I ran PET-OMat-S calculations in UPET 0.3.1 for 9 crystals that contain indium and collected their mean nearest-neighbour distance, elastic constant C12 and transverse speed of sound in the table below.

| crystal | structure | mean nearest-neighbour distance (Å) | C12 (GPa) | transverse speed of sound (km/s) |
|---|---|---|---|---|
| ScAlIn2N4 | R3m | 2.23 | 130.22 | 4.0 |
| Hf3InN4 | Pm-3m | 2.29 | 114.31 | 3.1 |
| GaInAsP | P3m1 | 2.46 | 40.31 | 2.6 |
| InBAs2 | P-4m2 | 2.30 | 44.13 | 2.5 |
| In3AsP2 | P-4m2 | 2.60 | 21.71 | 2.5 |
| In2AsP | R3m | 2.61 | 34.16 | 2.4 |
| GaInS3 | R3c | 2.44 | 65.59 | 2.0 |
| In2Ir | antifluorite | 2.78 | 88.62 | 1.3 |
| InAuSb2 | R3m | 2.75 | 37.78 | 1.0 |

Sorting the table by mean nearest-neighbour distance puts most crystals in roughly the reverse order by transverse speed of sound, so a larger mean nearest-neighbour distance usually means a lower transverse speed of sound. An example against the trend: In3AsP2 has a larger mean nearest-neighbour distance than GaInS3, 2.60 Å compared with 2.44 Å, and still a higher transverse speed of sound, 2.5 km/s compared with 2.0 km/s. I find the largest mean nearest-neighbour distance for In2Ir, 2.78 Å, and the smallest mean nearest-neighbour distance for ScAlIn2N4, 2.23 Å.